Using WC as implemented in Elk, we obtain the minimum direct gaps of 17 crystals with the zinc-blende structure, shown in the table. The structures come from a prior relaxation with PBEsol. The calculations do not produce the mean atomic mass, which follows from the chemical formula.

```
crystal  mean atomic mass (u)  minimum direct gap (eV)
CdSe                    95.69                     0.43
CdS                     72.23                     0.97
CuBr                    71.72                     0.40
SnC                     65.36                     0.75
TiGe                    60.25                     0.15
ZrC                     51.62                     0.49
GaP                     50.35                     1.76
ZnS                     48.72                     2.05
BAs                     42.87                     3.26
GaN                     41.87                     1.70
ZnO                     40.69                     0.60
TiC                     29.94                     0.36
ScN                     29.48                     2.36
AlP                     28.98                     3.11
BeS                     20.54                     5.55
AlN                     20.49                     4.08
BN                      12.41                     8.83
```

The largest minimum direct gap belongs to BN, with 8.83 eV. At the other end, the minimum direct gap of TiGe is smallest, with 0.15 eV. The mean atomic mass mostly decreases as the minimum direct gap increases: a larger minimum direct gap usually comes with a lower mean atomic mass.

The tendency does not hold for CdS and TiC. With a minimum direct gap of 0.97 eV, CdS exceeds TiC (0.36 eV) in this respect, but its mean atomic mass of 72.23 u is higher than that of TiC, which is 29.94 u. GaP also departs from the trend. It has the larger minimum direct gap (1.76 eV against 0.60 eV for ZnO), yet its mean atomic mass is higher (50.35 u against 40.69 u). Along BN 8.83 eV, AlN 4.08 eV, GaN 1.70 eV, one element descends its group and the minimum direct gap falls with each step. Crystals that contain nitrogen, 4 in number, reach a mean minimum direct gap of 4.24 eV, while the others reach 1.53 eV.